# Crystals that contain palladium: formation energy, volume per atom and density

The table lists the formation energy, volume per atom and density of 9 crystals that contain palladium, calculated with PBEsol in the unnamed plane-wave code.

| crystal | formation energy (eV/atom) | volume per atom (Å³) | density (g/cm³) |
|---|---|---|---|
| Au3Pd3Sn2 (R-3m) | −0.276 | 17.2 | 13.9 |
| Pd2PtIrGe2 (P4/nmm) | −0.366 | 15.5 | 13.3 |
| ThPd3 (P6_3/mmc) | −0.939 | 18.0 | 12.7 |
| Pd3Ge (I4/mcm) | −0.475 | 14.5 | 11.2 |
| Ni5Cu4Pd3Sn4 (Pmmm) | −0.199 | 13.7 | 10.1 |
| Ni2PdPtSiGe3 (Pm) | −0.476 | 14.3 | 9.7 |
| Pd7PtSi4Ge4 (Pm) | −0.576 | 15.2 | 9.1 |
| Al4CoPd4 (Cm) | −0.677 | 13.8 | 7.9 |
| Co3Pd2Si3Ge2 (Cmmm) | −0.290 | 13.2 | 7.8 |

Crystals with a higher density tend to have a larger volume per atom as well. Compare Ni5Cu4Pd3Sn4 and Pd7PtSi4Ge4: Ni5Cu4Pd3Sn4 has the higher density, 10.1 g/cm³ against 9.1 g/cm³, yet its volume per atom of 13.7 Å³ is smaller than the 15.2 Å³ found for Pd7PtSi4Ge4. Dividing the mean atomic mass by the volume per atom gives the density. For mass in u and volume in Å³, a factor of 1.6605 converts the result to g/cm³. The largest volume per atom in the table belongs to ThPd3 (18.0 Å³), the smallest to Co3Pd2Si3Ge2 (13.2 Å³).